Density and lattice parameter c across crystals of space group P2_1

For 7 crystals of space group P2_1 I calculated the density and lattice parameter c with CHGNet 0.3.0, using the chgnet package, and collected the results in the table below.

```json
[
  {"crystal": "NiPtSi2", "density (g/cm³)": 9.2, "c (Å)": 7.236},
  {"crystal": "LiFeP2O7", "density (g/cm³)": 2.9, "c (Å)": 6.997},
  {"crystal": "YTaO4", "density (g/cm³)": 7.5, "c (Å)": 5.486},
  {"crystal": "SiGeO4", "density (g/cm³)": 2.8, "c (Å)": 5.132},
  {"crystal": "CrMoSi2", "density (g/cm³)": 6.3, "c (Å)": 4.747},
  {"crystal": "Mn2SiGe", "density (g/cm³)": 7.1, "c (Å)": 4.607},
  {"crystal": "Co2SiGe", "density (g/cm³)": 7.8, "c (Å)": 4.558}
]
```

Sorting by lattice parameter c doesn't put the density values in any recognisable order for this table. The lattice parameter c ranges from 4.558 Å for Co2SiGe up to 7.236 Å for NiPtSi2.